**Films that contain oxygen and their ionisation energy and band gap**

The table below lists ionisation energy and band gap for 13 films that contain oxygen. All values are calculated, using r2SCAN in the unnamed plane-wave code. I didn't relax the structures with the method used here. They had been relaxed with PBEsol beforehand.

```
crystal          crystal structure                     film  ionisation energy (eV)  band gap (eV)
HfVO4(001)                  P2_1/c                   15.3 Å                     4.5            0.2
TiWO4(100)                    Imm2                    8.0 Å                     3.4            0.2
RuWO4(100)                 P-42_1m                    4.8 Å                     5.2            0.4
AlIn2Cu3O6(010)               C2/m                   14.2 Å                     4.0            0.5
Na2PbO2(010)            P2_12_12_1                    6.8 Å                     3.8            1.7
MgZn4O5(100)                   I-4                    7.2 Å                     6.2            1.7
Bi2SeO2(100)                I4/mmm                    3.9 Å                     5.1            1.9
MgZn3O4(010)                    Cm                    6.5 Å                     6.1            2.3
MgGaInO4(11-20)                R3m                    6.7 Å                     6.3            2.4
ZnGeO3(11-20)                  R-3                   10.0 Å                     7.6            2.4
ScGa2InO6(100)                   –  13 Å, Sc at the surface                     6.7            3.1
Mg3ZnO4(110)                P4/mmm                   10.6 Å                     4.9            3.1
NbAlO4(010)                   Pnc2                    4.6 Å                     9.1            4.4
```

There is a rough trend. A higher ionisation energy mostly comes with a larger band gap. It doesn't hold for every pair. MgZn4O5(100) has an ionisation energy of 6.2 eV and Mg3ZnO4(110) one of 4.9 eV. Still, the band gap of MgZn4O5(100) (1.7 eV) is smaller than that of Mg3ZnO4(110) (3.1 eV).